### Table: elastic constant C33 and longitudinal speed of sound of crystals that contain zinc

Below are 8 crystals that contain zinc with their elastic constant C33 and longitudinal speed of sound. All values were calculated with MACE-MPA-0+D3(BJ) in MACE.

```
crystal             C33 (GPa)  longitudinal speed of sound (km/s)
Mg3ZnSi2O8 (P-3m1)     341.21                                7.09
ScZnInO4 (R3m)         201.78                                6.18
MgZnSe2 (R3m)           98.63                                4.46
Zn3Cd2Se2S3 (R3m)      115.83                                4.31
MgZn3CdSe5 (R3m)       100.06                                4.07
ZnHgS2 (R3m)           121.01                                3.90
Zn3Hg3Te5Se (P3m1)      83.14                                3.13
ZnHgTeSe (R3m)          85.91                                3.08
```

There is a general tendency for the longitudinal speed of sound to be higher where the elastic constant C33 is higher. Take ZnHgS2 and MgZnSe2, which do not fit: the elastic constant C33 of ZnHgS2 is higher (121.01 GPa, against 98.63 GPa for MgZnSe2), whilst its longitudinal speed of sound is lower (3.90 km/s, against 4.46 km/s). The mean longitudinal speed of sound is 3.81 km/s for the 5 crystals that contain selenium and 5.72 km/s for all the others.

It is worth keeping in mind that some of these crystals exist only on paper, and calculations of this sort don't reveal which can be made.